The table collects the calculated elastic constant C11, mean nearest-neighbour distance and density of 8 crystals of three elements, obtained with SevenNet-l3i5 as implemented in SevenNet 0.13.0. It should be kept in mind that the mean atomic mass follows from the formula and is not a calculated result.

| crystal | C11 (GPa) | mean nearest-neighbour distance (Å) | density (g/cm³) | mean atomic mass (u) |
|---|---|---|---|---|
| Hf3TiN4 (Pm-3m) | 508 | 2.241 | 11.799 | 79.92 |
| ZrSiC2 (R3m) | 260 | 1.993 | 4.279 | 35.83 |
| Ta2AsP (P-6m2) | 209 | 2.579 | 11.472 | 116.95 |
| Y4PSe3 (Pm-3m) | 191 | 2.876 | 5.439 | 77.94 |
| CrAl10W (P312) | 163 | 2.724 | 4.602 | 42.14 |
| Zn6WO8 (Fm-3m) | 125 | 2.137 | 7.031 | 46.94 |
| Cs3CuS (P6_3/mmc) | 18 | 3.413 | 3.424 | 98.87 |
| Cs3CuO (P6_3/mmc) | 18 | 3.068 | 4.019 | 95.66 |

Across the table, a higher elastic constant C11 mostly coincides with a smaller mean nearest-neighbour distance. Counter to the trend, Ta2AsP shows a mean nearest-neighbour distance of 2.579 Å, which is larger than the 2.137 Å found for Zn6WO8, even though Ta2AsP has the higher elastic constant C11 (209 GPa against 125 GPa).